Defect formation energy and outward shift of the neighbours of point defects in crystals that contain nitrogen

Below are 14 point defects in crystals that contain nitrogen with their defect formation energy and outward shift of the neighbours. All values were calculated in VASP at the PBEsol level.

| crystal | crystal structure | defect | defect formation energy (eV) | mean outward shift of neighbours (Å) |
|---|---|---|---|---|
| GaAlN2 | P3m1 | Al-on-Ga antisite, cell of 36 atoms | −1.81 | −0.04 |
| TaWN2 | Imm2 | W vacancy, cell of 31 atoms | −1.67 | 0.08 |
| AlSnHN2 | P-6m2 | Al-on-Sn antisite, cell of 30 atoms | −0.89 | −0.10 |
| ZrTi3N4 | Pm-3m | Ti-on-Zr antisite, cell of 32 atoms | −0.48 | −0.05 |
| Hf3TiN4 | Pm-3m | Hf-on-Ti antisite, cell of 32 atoms | −0.19 | 0.01 |
| TaNbCN | P3m1 | Ta-on-Nb antisite, cell of 36 atoms | −0.03 | −0.01 |
| WMoN2 | Imm2 | W-on-Mo antisite (site 2 of 2), cell of 24 atoms | 0.49 | −0.02 |
| Al2Ga3InN6 | P3m1 | In-on-Ga antisite (site 1 of 3), cell of 36 atoms | 1.50 | 0.16 |
| AlGaInN3 | P3m1 | N vacancy (next to 1 Al and 3 In), cell of 35 atoms | 1.80 | −0.07 |
| SiGe3Sn2N8 | Cm | N vacancy (site 5 of 6), cell of 27 atoms | 1.97 | −0.01 |
| Ca2ZnN2 | I4/mmm | Zn vacancy, cell of 24 atoms | 3.67 | 0.20 |
| ZrTiCN | P4/mmm | Ti vacancy, cell of 31 atoms | 4.78 | 0.17 |
| Mg2SiSnN4 | I-4 | Mg-on-Si antisite, cell of 40 atoms | 5.89 | 0.27 |
| Y3Sc2GaN6 | P3m1 | Y vacancy (site 3 of 3), cell of 35 atoms | 8.76 | 0.17 |

The outward shift of the neighbours broadly follows the defect formation energy: a higher defect formation energy usually comes with a larger outward shift of the neighbours. Against the trend, the N vacancy in AlGaInN3 has an outward shift of the neighbours of −0.07 Å, smaller than the 0.08 Å of the W vacancy in TaWN2, even though its defect formation energy of 1.80 eV is higher than the −1.67 eV of the W vacancy in TaWN2. The largest outward shift of the neighbours in the table is that of the Mg-on-Si antisite in Mg2SiSnN4 (0.27 Å), the smallest that of the Al-on-Sn antisite in AlSnHN2 (−0.10 Å). The defect energies are for neutral defects, with atoms exchanged with the pure elements.